## Crystals of space group R-3m: density, Young's modulus and heat capacity at 300 K

For 14 crystals of space group R-3m we compute the density, Young's modulus and heat capacity at 300 K with PET-OMAD-S, using UPET, and collect the results in the table below.

```
crystal    density (g/cm³)  Young's modulus (GPa)  isobaric heat capacity at 300 K (J/(K·mol of atoms))
K4BeP2               1.725                   16.5                                                  23.7
Ba2CuBrO2            4.882                   35.5                                                  22.8
RbLaSe2              4.785                   44.2                                                  24.7
Ca2PI                3.463                   52.4                                                  24.4
LiHF2                2.251                   56.8                                                  17.0
InTlS2               6.795                   63.4                                                  24.5
Al3Ag                4.846                   94.8                                                  24.2
LiRhO2               6.322                  127.5                                                  19.8
TiAl2B6              3.646                  381.5                                                  15.5
Sc2ZrB6              4.584                  431.8                                                  16.4
V2MoB6               6.056                  453.7                                                  16.0
Ti2AlB6              4.121                  472.8                                                  15.2
Zr2HfB6              7.880                  473.3                                                  16.8
ZrV2B6               5.571                  491.6                                                  15.7
```

On the whole, the heat capacity at 300 K falls as the Young's modulus rises, although the trend admits exceptions. One exception concerns InTlS2 and Ba2CuBrO2: InTlS2 has the higher Young's modulus, 63.4 GPa compared with 35.5 GPa, but its heat capacity at 300 K, 24.5 J/(K·mol of atoms), is higher than the 22.8 J/(K·mol of atoms) of Ba2CuBrO2.

A mean Young's modulus of 450.8 GPa characterizes the 6 crystals that contain boron, compared with 61.4 GPa for the others. The Young's modulus spans a range from 16.5 GPa for K4BeP2 to 491.6 GPa for ZrV2B6.